# A table of longitudinal speed of sound, density of states near the Fermi level, Debye temperature and elastic constant C13 for crystals of space group P3m1

In this example we look at 8 crystals of space group P3m1. For each of them the table gives the longitudinal speed of sound, density of states near the Fermi level, Debye temperature and elastic constant C13, all calculated with PBEsol using the unnamed code.

```
crystal      longitudinal speed of sound (km/s)  DOS within 0.2 eV of the Fermi level (states/eV per atom)  elastic Debye temperature (K)  C13 (GPa)
FeCoNi                                     5.69                                                       1.24                          408.2        117
NiCuRu2                                    5.97                                                       1.08                          445.9        150
CoNi2Mo2Si4                                6.59                                                       0.46                          447.4        146
AlWN2                                      6.59                                                       0.66                          507.3        160
AlMoN2                                     7.63                                                       0.74                          558.4        168
TaNb4CN4                                   7.96                                                       0.30                          695.9        140
Nb4MoCN4                                   8.59                                                       0.23                          758.0        159
Nb2V2CN3                                   9.12                                                       0.52                          835.3        164
```

If we sort the table by density of states near the Fermi level, FeCoNi comes out on top with 1.24 states/eV per atom, and Nb4MoCN4 sits at the bottom with 0.23 states/eV per atom. There is a clear inverse trend between the density of states near the Fermi level and the longitudinal speed of sound. On the whole, the crystals with a higher density of states near the Fermi level show a lower longitudinal speed of sound. An exception can be found in Nb2V2CN3 and TaNb4CN4. With 0.52 states/eV per atom, Nb2V2CN3 has a higher density of states near the Fermi level than TaNb4CN4 with 0.30 states/eV per atom, yet its longitudinal speed of sound (9.12 km/s) is higher than the longitudinal speed of sound of TaNb4CN4 (7.96 km/s). The mean density of states near the Fermi level is 0.35 states/eV per atom for the 3 crystals that contain niobium and 0.84 states/eV per atom for the crystals that remain.

Calculations like these cannot tell us whether every one of these crystals can actually be made, and some of them exist only on paper.